The maximum zone-centre phonon frequency without LO shift, c-axis thermal expansion coefficient at 300 K and elastic constant C12 of crystals of space group R-3m, as calculated

The following table holds calculated values of the maximum zone-centre phonon frequency without LO shift, c-axis thermal expansion coefficient at 300 K and elastic constant C12 for 9 crystals of space group R-3m. The calculations were done with PET-OMAD-S in UPET.

```
crystal    max. phonon at Γ, no LO shift (cm⁻¹)  c-axis thermal expansion coefficient at 300 K (×10⁻⁶/K)  C12 (GPa)
K4CdAs2                                   259.2                                                       87       8.45
K4BeP2                                    859.6                                                       11      12.11
LiBiSe2                                   234.8                                                       33      24.80
PbSnS2                                    221.1                                                       24      28.31
CaSi2                                     414.3                                                       16      40.71
Al2SbP                                    310.3                                                       77      54.62
NaTlO2                                    417.2                                                       33      69.54
MgZnO2                                    534.6                                                       12     111.43
ScGaIn2N4                                 600.7                                                       16     148.22
```

Where the maximum zone-centre phonon frequency without LO shift is higher, the c-axis thermal expansion coefficient at 300 K is mostly smaller. An exception is seen with Al2SbP and PbSnS2: Al2SbP has the higher maximum zone-centre phonon frequency without LO shift (310.3 cm⁻¹ against 221.1 cm⁻¹), yet its c-axis thermal expansion coefficient at 300 K (77 ×10⁻⁶/K) is larger than that of PbSnS2 (24 ×10⁻⁶/K). The maximum zone-centre phonon frequency without LO shift ranges from 221.1 cm⁻¹ for PbSnS2 to 859.6 cm⁻¹ for K4BeP2.